What follows are the calculated mean nearest-neighbour distance, density and formation energy of 15 crystals that contain tungsten. The method was PBE, and the program was GPAW. No calculation was needed for the mean atomic mass. The chemical formula fixes it.

\begin{tabular}{lrrrrr}
\hline
crystal & structure & mean nearest-neighbour distance (Å) & density (g/cm³) & mean atomic mass (u) & formation energy (eV/atom) \\
\hline
WO3 & P4/nmm & 1.83 & 6.728 & 58 & -2.16 \\
WSiGe2O8 & Immm & 1.88 & 6.750 & 40 & -1.79 \\
W2SeO9 & P4/mmm & 1.89 & 5.991 & 49 & -1.35 \\
WO3 & P6/mmm & 1.92 & 6.288 & 58 & -2.12 \\
FeW3B8 & P3m1 & 1.92 & 10.814 & 58 & -0.31 \\
W3MoB8 & P3m1 & 1.94 & 11.017 & 61 & -0.37 \\
TaWCN & R3m & 2.15 & 14.834 & 98 & -0.33 \\
HfWC & Pnma & 2.17 & 14.621 & 125 & -0.40 \\
WMo2C3 & P-6m2 & 2.20 & 10.926 & 69 & -0.20 \\
WSe3 & P-42\_1m & 2.31 & 4.016 & 105 & -0.02 \\
Ta2NbWS8 & P2/m & 2.42 & 6.375 & 75 & -0.77 \\
V5W3Ge & Fmm2 & 2.63 & 11.189 & 98 & -0.03 \\
WSiGe & Fmm2 & 2.64 & 10.820 & 95 & -0.11 \\
NbW2Si6 & C2/m & 2.65 & 8.268 & 70 & -0.38 \\
WPb2 & P6\_422 & 2.99 & 14.660 & 199 & 1.06 \\
\hline
\end{tabular}

The mean nearest-neighbour distance is largest for WPb2 (2.99 Å) and smallest for WO3 (P4/nmm) (1.83 Å). Look down the table, and a pattern appears. A larger mean nearest-neighbour distance generally goes with a higher mean atomic mass. The tendency does not hold for NbW2Si6 and HfWC. Of the two, NbW2Si6 has the larger mean nearest-neighbour distance, at 2.65 Å compared with 2.17 Å. But its mean atomic mass of 70 u is lower than the 125 u of HfWC. WSiGe and WSe3 likewise do not fit. The mean nearest-neighbour distance of WSiGe (2.64 Å) is larger than that of WSe3 (2.31 Å). The mean atomic mass of WSiGe (95 u) is nevertheless lower than that of WSe3 (105 u).